## Lattice parameter a, density of states near the Fermi level and Fermi velocity in a set of crystals of the CdI2 type

For 8 crystals of the CdI2 type, I calculated lattice parameter a, density of states near the Fermi level and Fermi velocity with r2SCAN in GPAW 26.7.0, and the table collects them.

```json
[
  {"crystal": "WMo2", "a (Å)": 4.47, "DOS within 0.2 eV of the Fermi level (states/eV per atom)": 0.507, "mean Fermi velocity (×10⁵ m/s)": 7.916},
  {"crystal": "BaSi2", "a (Å)": 4.07, "DOS within 0.2 eV of the Fermi level (states/eV per atom)": 0.288, "mean Fermi velocity (×10⁵ m/s)": 5.808},
  {"crystal": "PdTe2", "a (Å)": 4.06, "DOS within 0.2 eV of the Fermi level (states/eV per atom)": 0.460, "mean Fermi velocity (×10⁵ m/s)": 6.619},
  {"crystal": "CaSi2", "a (Å)": 3.89, "DOS within 0.2 eV of the Fermi level (states/eV per atom)": 0.156, "mean Fermi velocity (×10⁵ m/s)": 6.509},
  {"crystal": "GaIn2", "a (Å)": 3.22, "DOS within 0.2 eV of the Fermi level (states/eV per atom)": 0.363, "mean Fermi velocity (×10⁵ m/s)": 13.906},
  {"crystal": "Ga2Cu", "a (Å)": 2.94, "DOS within 0.2 eV of the Fermi level (states/eV per atom)": 0.245, "mean Fermi velocity (×10⁵ m/s)": 11.486},
  {"crystal": "Al2Cu", "a (Å)": 2.83, "DOS within 0.2 eV of the Fermi level (states/eV per atom)": 0.251, "mean Fermi velocity (×10⁵ m/s)": 9.803},
  {"crystal": "Co2Pd", "a (Å)": 2.62, "DOS within 0.2 eV of the Fermi level (states/eV per atom)": 0.792, "mean Fermi velocity (×10⁵ m/s)": 3.918}
]
```

WMo2 has the largest lattice parameter a here (4.47 Å), and Co2Pd the smallest (2.62 Å). Fermi velocity and lattice parameter a show no clear relation here.